# Calculated density and mean nearest-neighbour distance in crystals of two elements

Calculated density and mean nearest-neighbour distance are given here for 6 crystals of two elements. The method is PBE+SOC, and the program is the unnamed code. The mean atomic mass is taken from the formula, not from the calculations.

\begin{tabular}{lrrrr}
\hline
crystal & structure & mean atomic mass (u) & density (g/cm³) & mean nearest-neighbour distance (Å) \\
\hline
HfH2 & I4/mmm & 60.2 & 11.436 & 2.049 \\
YbSe & rock salt & 126.0 & 8.472 & 2.912 \\
BaZr3 & Fm-3m & 102.8 & 6.436 & 3.253 \\
GaGe & I-4m2 & 71.2 & 6.164 & 2.693 \\
SiGe & I-4m2 & 50.4 & 4.849 & 2.588 \\
BaCu & P6\_3/mmc & 100.4 & 4.621 & 2.950 \\
\hline
\end{tabular}

In most pairs of crystals, the one with the larger mean nearest-neighbour distance also has the higher mean atomic mass. Compare BaZr3 with YbSe. The mean nearest-neighbour distance of BaZr3 is larger: 3.253 Å against 2.912 Å. The mean atomic mass of BaZr3 is lower: 102.8 u against 126.0 u. The mean nearest-neighbour distance is largest for BaZr3 (3.253 Å). It is smallest for HfH2 (2.049 Å).